Calculated shear modulus and density for crystals of space group Fdd2

This table gathers the shear modulus and density of 13 crystals of space group Fdd2, all computed at the PET-OMat-S level with UPET.

```
crystal,shear modulus (GPa),density (g/cm³)
NbVN2,219.6,7.18
TiAlAs,72.8,5.18
Sr3As2,12.2,3.65
In2O3,53.4,7.21
Au2O3,38.4,10.60
MoSiGe,86.8,7.49
Al2O3,113.1,3.94
Nb3AsP2,98.3,6.87
FeCoSb4,59.5,8.15
ZrHfN2,141.6,10.36
TaNbN2,220.3,11.36
TiGaSb,56.4,7.03
CrCoSb4,44.0,7.66
```

The highest density in the table belongs to TaNbN2 (11.36 g/cm³), the lowest to Sr3As2 (3.65 g/cm³). Within this set, shear modulus and density vary without an evident link.

Averaged over the 3 crystals that contain arsenic, the density is 5.23 g/cm³. For the remainder, the average is 8.10 g/cm³. NbVN2 and TaNbN2 have nearly the same shear modulus, 219.6 GPa and 220.3 GPa, but clearly different densities: 7.18 g/cm³ and 11.36 g/cm³.